Below are ionisation energy, electron affinity and band gap of 12 films that contain aluminium. All values were calculated with LDA in CP2K 2026.2. Relaxation of the structures was done earlier, with PBEsol.

| crystal | crystal structure | film | ionisation energy (eV) | electron affinity (eV) | band gap (eV) |
|---|---|---|---|---|---|
| YScAlN3(11-20) | P3m1 | 8.0 Å | 3.5 | 2.839 | 0.63 |
| AlIn2Sb2P(11-20) | P3m1 | 8.7 Å | 5.0 | 4.151 | 0.86 |
| AlGa2SbAs2(100) | Pmn2_1 | 8.2 Å | 5.0 | 4.168 | 0.85 |
| Al2GaAs3(100) | I-4m2 | 10.0 Å | 5.2 | 4.511 | 0.74 |
| Al3In2As5(100) | Imm2 | 6.2 Å | 5.3 | 4.916 | 0.38 |
| AlBN2(010) | Pmc2_1 | 5.0 Å | 5.4 | 3.394 | 2.00 |
| AlAs(10-10) | wurtzite | 10.4 Å | 5.4 | 3.890 | 1.54 |
| Al6As5P(010) | Cm | 18.0 Å | 5.4 | 4.491 | 0.95 |
| AlIn2N3(100) | Cmc2_1 | 15.3 Å | 5.6 | 4.736 | 0.88 |
| Al4GaP5(100) | Imm2 | 7.7 Å | 5.8 | 4.499 | 1.32 |
| GaAlN2(100) | P-4m2 | 14.1 Å | 5.9 | 3.867 | 2.07 |
| AlGaO3(0001) | R-3 | 17.7 Å | 7.0 | 3.300 | 3.73 |

Band gap spans from 0.38 eV for Al3In2As5(100) to 3.73 eV for AlGaO3(0001). A larger band gap generally goes with a higher ionisation energy here, though not in every case. One exception: the band gap of AlIn2Sb2P(11-20) is larger than that of Al3In2As5(100), 0.86 eV against 0.38 eV, yet its ionisation energy, 5.0 eV, is lower than 5.3 eV. Band gap averages 0.71 eV over the 3 crystals that contain indium and 1.54 eV over the remaining ones.